# Volume per atom, Grüneisen parameter, maximum zone-centre phonon frequency without LO shift and longitudinal speed of sound computed for crystals that contain cadmium

Below are the volume per atom, Grüneisen parameter, maximum zone-centre phonon frequency without LO shift and longitudinal speed of sound of 13 crystals that contain cadmium. The calculations used PET-OMAD-S as implemented in UPET 0.3.1.

| crystal | structure | volume per atom (Å³) | Grüneisen parameter at 300 K | max. phonon at Γ, no LO shift (cm⁻¹) | longitudinal speed of sound (km/s) |
|---|---|---|---|---|---|
| CdSnF6 | R-3 | 15.62 | 0.664 | 584.91 | 2.7 |
| Sc2CdSe4 | I-4 | 28.79 | -0.225 | 286.17 | 2.8 |
| Cd4Te3Se | P-43m | 32.67 | 0.366 | 164.51 | 3.2 |
| ZnCd3Te4 | P-4m2 | 32.62 | 0.585 | 178.17 | 3.3 |
| Cd3Te2S | I-4m2 | 30.80 | 0.419 | 234.00 | 3.4 |
| CdCl2 | Pnnm | 24.42 | 1.501 | 272.57 | 3.6 |
| CdS | P6_3mc | 24.75 | 0.326 | 291.99 | 4.1 |
| CdP4 | P2_1/c | 20.10 | 0.652 | 459.58 | 4.8 |
| Zn2CdS3 | I-4m2 | 20.93 | 0.672 | 314.00 | 4.9 |
| LiCdP | half-Heusler | 18.34 | 1.634 | 289.42 | 4.9 |
| CdGeP2 | I-42d | 22.12 | 0.664 | 373.43 | 5.0 |
| CdSnO3 | R-3 | 13.01 | 1.410 | 588.21 | 5.2 |
| MgCdGe2O6 | R3 | 10.54 | 1.296 | 674.99 | 6.6 |

LiCdP has the largest Grüneisen parameter in the table, 1.634, and Sc2CdSe4 has the smallest Grüneisen parameter, -0.225. Crystals with a larger volume per atom mostly have a smaller Grüneisen parameter. The tendency does not hold for CdCl2 and CdSnF6. Although CdCl2 has a larger volume per atom (24.42 Å³ against 15.62 Å³), its Grüneisen parameter of 1.501 is larger than the 0.664 of CdSnF6. Also compare ZnCd3Te4 with CdS. Although the volume per atom of ZnCd3Te4 is larger (32.62 Å³ versus 24.75 Å³), its Grüneisen parameter is larger (0.585 versus 0.326). CdCl2 and CdS share almost the same volume per atom (24.42 Å³ and 24.75 Å³). The Grüneisen parameter still differs clearly, 1.501 for CdCl2 against 0.326 for CdS.